This brief collects calculated values of outward shift of the neighbours and maximum shift of a host atom for 11 point defects in crystals that contain nitrogen. All calculations were done with PET-OMat-S in UPET 0.3.1.

```
crystal	crystal structure	defect	mean outward shift of neighbours (Å)	max. shift of a host atom (Å)
AlB4P2N3	Cm	Al-on-P antisite (4-fold site), cell of 30 atoms	0.130	0.18
BN	I-4m2	B vacancy, −2% biaxial strain in the (001) plane, cell of 31 atoms	0.125	0.13
ZnSnN2	R3m	Sn-on-Zn antisite, cell of 28 atoms	0.031	0.07
GaAl3N4	Pm-3m	N vacancy (next to 6 Al), cell of 31 atoms	0.008	0.01
ZnSiN2	R-3m	Si-on-Zn antisite, cell of 28 atoms	-0.008	0.08
GaAlN2	P3m1	Al vacancy (site 1 of 2), cell of 31 atoms	0.212	0.23
YSc2InN4	I4/mmm	Y vacancy, cell of 31 atoms	0.067	0.11
ZrTiN2	P-6m2	N vacancy, cell of 35 atoms	0.042	0.12
Hf2CN	R-3m	Hf vacancy, cell of 27 atoms	0.110	0.13
AlN	wurtzite	N vacancy, cell of 35 atoms	-0.008	0.01
Ga3AlN4	Cm	Ga vacancy (site 2 of 3), cell of 31 atoms	0.181	0.20
```

On the whole, the maximum shift of a host atom and the outward shift of the neighbours rise together: a larger maximum shift of a host atom mostly goes with a larger outward shift of the neighbours. The trend does not hold for the Si-on-Zn antisite in ZnSiN2 and the N vacancy in GaAl3N4. Although the Si-on-Zn antisite in ZnSiN2 has a larger maximum shift of a host atom (0.08 Å versus 0.01 Å), its outward shift of the neighbours is smaller, at −0.008 Å compared with 0.008 Å. The 3 crystals that contain gallium have a mean outward shift of the neighbours of 0.134 Å, while the others have a mean of 0.061 Å.